Calculated values of volume per atom and net spin moment per atom are reported here for 6 crystals that contain molybdenum. They were obtained with VASP 6.6.1 at the r2SCAN level. The mean atomic mass requires no calculation, being determined by the composition of each crystal.

```
crystal	volume per atom (Å³)	net moment per atom (μB)	mean atomic mass (u)
MoPO5 (P4/n)	11.65	0.1	30
HfTi2MoO8 (Imm2)	11.19	0.2	42
Sr2NiMoO6 (I4/m)	12.15	0.2	43
AlFe2Mo (I4/mmm)	12.94	0.0	59
Co3Mo (P-6m2)	12.10	1.2	68
CoPtMo2 (P3m1)	14.56	0.4	111
```

The values of volume per atom span the interval between 11.19 Å³, for HfTi2MoO8, and 14.56 Å³, for CoPtMo2. On the whole, the volume per atom tends to be larger where the mean atomic mass is higher. HfTi2MoO8 and MoPO5 depart from this trend: HfTi2MoO8 has the higher mean atomic mass (42 u against 30 u), yet its volume per atom is smaller (11.19 Å³ against 11.65 Å³).